Table of computed volume per atom, effective electron mass and effective hole mass for crystals of three elements

Listed below are 9 crystals of three elements together with their volume per atom, effective electron mass and effective hole mass. These quantities were computed with WC, and the calculations were run in Quantum ESPRESSO 7.5.

<table>
<tr><th>crystal</th><th>structure</th><th>volume per atom (Å³)</th><th>electron mass (mₑ)</th><th>hole mass (mₑ)</th></tr>
<tr><td>CsPbBr3</td><td>cubic perovskite</td><td>40.58</td><td>0.2</td><td>0.14</td></tr>
<tr><td>MgZnSe2</td><td>P-4m2</td><td>24.20</td><td>0.1</td><td>0.34</td></tr>
<tr><td>MgZn3Se4</td><td>P-43m</td><td>23.26</td><td>0.1</td><td>0.27</td></tr>
<tr><td>AlInP2</td><td>P-4m2</td><td>22.76</td><td>0.3</td><td>0.24</td></tr>
<tr><td>ZrSO</td><td>half-Heusler</td><td>15.68</td><td>0.4</td><td>0.58</td></tr>
<tr><td>YAsO4</td><td>I4_1/amd</td><td>13.22</td><td>0.5</td><td>2.80</td></tr>
<tr><td>BaTiO3</td><td>cubic perovskite</td><td>12.63</td><td>0.6</td><td>1.13</td></tr>
<tr><td>AgNO3</td><td>R3m</td><td>12.10</td><td>0.8</td><td>2.09</td></tr>
<tr><td>AlInO3</td><td>R-3</td><td>10.55</td><td>0.3</td><td>2.14</td></tr>
</table>

The volume per atom ranges from 10.55 Å³ for AlInO3 to 40.58 Å³ for CsPbBr3. A larger effective hole mass is, for the most part, accompanied by a smaller volume per atom.

One deviation concerns MgZnSe2 and AlInP2. The effective hole mass is larger for MgZnSe2, at 0.34 mₑ against 0.24 mₑ, but the volume per atom of MgZnSe2, 24.20 Å³, is larger than that of AlInP2, 22.76 Å³. Taken as a group, the 5 crystals that contain oxygen reach a mean volume per atom of 12.84 Å³. The mean for the rest of the table is 27.70 Å³.